# Computed values for crystals that contain gold: densities of states near the Fermi level

The following data cover 11 crystals that contain gold. Their densities of states near the Fermi level were calculated with PBEsol, using FLEUR. Each structure had first been relaxed with r2SCAN. The column of mean atomic mass follows directly from each formula rather than from the calculations.

| crystal | structure | mean atomic mass (u) | DOS within 0.2 eV of the Fermi level (states/eV per atom) |
|---|---|---|---|
| InAu2PdSb | P3m1 | 147.4 | 0.431 |
| AgAu3 | Cu3Au type | 174.7 | 0.274 |
| MnAu2Sn | Heusler | 141.9 | 0.303 |
| Ag3Au3Sn2 | R3m | 144.0 | 0.235 |
| InAu3 | Fm-3m | 176.4 | 0.294 |
| InCuAgAu | F-43m | 120.8 | 0.268 |
| LiAuSn2 | P-3m1 | 110.3 | 0.355 |
| NiAuSn | I4/mmm | 124.8 | 0.673 |
| Ca2Au2Pb | P4/mbm | 136.3 | 0.413 |
| InAu4Sn2Sb | I4/mmm | 157.7 | 0.426 |
| AuPt | R-3m | 196.0 | 0.613 |

In this table the mean atomic mass and the density of states near the Fermi level show no clear relation.

Not all of the crystals considered here are necessarily obtainable in practice, as calculations of this kind cannot show that. Some are purely hypothetical.